### Table: Young's modulus and mean nearest-neighbour distance for crystals that contain tungsten

The following table gives the Young's modulus and mean nearest-neighbour distance of 12 crystals that contain tungsten. Every value in it was calculated with MACE-MPA-0 in MACE.

| crystal | structure | Young's modulus (GPa) | mean nearest-neighbour distance (Å) |
|---|---|---|---|
| Hf2NbWO8 | P1 | 173 | 2.06 |
| TaRhWMo | F-43m | 155 | 2.74 |
| AlFe2W | Heusler | 276 | 2.53 |
| PdWMoSi3 | Amm2 | 203 | 2.56 |
| Nb3Ni4WSi4 | Pm | 260 | 2.41 |
| Hf3WO8 | Cmmm | 197 | 2.09 |
| TiAl2W3C2 | P-3m1 | 280 | 2.27 |
| NbAl6W | Cmmm | 248 | 2.64 |
| TaWMo2 | Cmm2 | 314 | 2.73 |
| WMoB2 | I-4m2 | 536 | 2.10 |
| W2MoSi6 | Fmmm | 472 | 2.61 |
| WMoSi4 | Cmmm | 460 | 2.61 |

If there is a connection between Young's modulus and mean nearest-neighbour distance in these crystals, the table does not show it clearly. I find the largest mean nearest-neighbour distance for TaRhWMo, at 2.74 Å, and the smallest for Hf2NbWO8, at 2.06 Å.